### Computed change in volume per atom and distance to the site's neighbours across point defects in crystals that contain nickel

For 17 point defects in crystals that contain nickel, the change in volume per atom and distance to the site's neighbours were calculated with PET-OMat-S using UPET. The results are given below.

| crystal | crystal structure | defect | change in volume (%) | mean distance to neighbours (Å) |
|---|---|---|---|---|
| Li4NiHg2Sn | R3m | Cu-doped, cell of 32 atoms | 0.7 | 2.7299 |
| NiPdSi2 | Pmn2_1 | Zn-doped, cell of 32 atoms | 0.3 | 2.5856 |
| Ni | I4/mmm | 6.25% Zn, +1.5% biaxial strain in the (001) plane | 0.9 | 2.5195 |
| CoNi | P4/mmm | 25% Fe | 1.0 | 2.4915 |
| FeNiPt2 | P4/mmm | 12.5% Co | 0.2 | 2.6604 |
| Fe2Ni9Pt | P4/mmm | 11.1% Cu | 0.9 | 2.5301 |
| NiMoP | P-62m | Cu-doped, cell of 27 atoms | 0.4 | 2.5977 |
| Ni3Pt | Cmmm | 4.17% Cu | 0.2 | 2.5980 |
| AlNiCuRu | F-43m | Pd-doped, cell of 32 atoms | 1.4 | 2.6260 |
| TiNiO3 | R-3 | 25% Cu | 0.3 | 2.1181 |
| Ni4Si3Ge | Pm | Mn-doped, cell of 32 atoms | 0.2 | 2.5161 |
| Ni3PdSi2Ge2 | Pm | 12.5% Bi | 3.1 | 2.7602 |
| Co2NiS4 | I4_1/amd | Pb-doped, cell of 28 atoms | 5.8 | 2.6289 |
| CoNiB2 | C2/m | Cu-doped, cell of 24 atoms | 0.8 | 2.1978 |
| NiPd2PtSi2 | P-4m2 | Ag-doped, cell of 24 atoms | 0.9 | 2.7065 |
| AlNi | P4/mmm | Cu-doped, −1% biaxial strain in the (001) plane, cell of 32 atoms | 0.4 | 2.5291 |
| Al2NiCu | P4/mmm | 25% Ga | 0.7 | 2.7212 |

The distance to the site's neighbours and the change in volume per atom show no clear relation in this table. The distance to the site's neighbours of Pd-doped AlNiCuRu (2.6260 Å) is close to that of Pb-doped Co2NiS4 (2.6289 Å), whereas the change in volume per atom differs markedly, at 1.4 % and 5.8 %. The 3 crystals that contain palladium have a mean distance to the site's neighbours of 2.6841 Å, the others one of 2.5332 Å. The distance to the site's neighbours ranges from 2.1181 Å for TiNiO3 with 25% Cu to 2.7602 Å for Ni3PdSi2Ge2 with 12.5% Bi.